**Calculated maximum gap near the Fermi level and change in volume per atom for point defects in crystals that contain zinc**

The table lists maximum gap near the Fermi level and change in volume per atom for 13 point defects in crystals that contain zinc, calculated at the r2SCAN level with VASP.

| crystal | crystal structure | defect | max. gap near the Fermi level (eV) | change in volume (%) |
|---|---|---|---|---|
| ZnI2O6 | P2_1 | 25% Si | 3.05 | −6.78 |
| Sr2ZnN2 | I4/mmm | Sc-doped, cell of 25 atoms | 0.81 | −4.27 |
| Zn2BeCd3S6 | P3m1 | Ag-doped, cell of 36 atoms | 1.81 | −0.93 |
| Zn2CdS3 | P3m1 | Al-doped, cell of 24 atoms | 2.24 | −0.81 |
| CdZnS2 | P-4m2 | Ga-doped, cell of 32 atoms | 1.83 | −0.06 |
| Zn3Al2S6 | R3 | 16.7% P | 3.26 | 0.51 |
| ZnSnP2 | I-42d | Sb-doped, cell of 32 atoms | 0.59 | 0.69 |
| ZnO | zinc blende | 12.5% H | 2.05 | 0.89 |
| Zn2Cd3Te5 | Imm2 | 10% Cl | 1.01 | 1.45 |
| MgZnCd2S4 | Pm | 25% Cl | 0.96 | 1.67 |
| Mg2ZnCdS4 | R3m | Br-doped, cell of 32 atoms | 2.21 | 2.36 |
| MgZnO2 | C2/m | Cl-doped, cell of 36 atoms | 2.54 | 5.82 |
| MgZn5O6 | R3 | 8.33% Cl | 1.53 | 6.12 |

Sorting by maximum gap near the Fermi level does not bring the changes in volume per atom into any clear order. The 4 crystals that contain magnesium have a mean change in volume per atom of 3.99 %, the others one of −1.03 %. The change in volume per atom ranges from −6.78 % for ZnI2O6 with 25% Si to 6.12 % for MgZn5O6 with 8.33% Cl.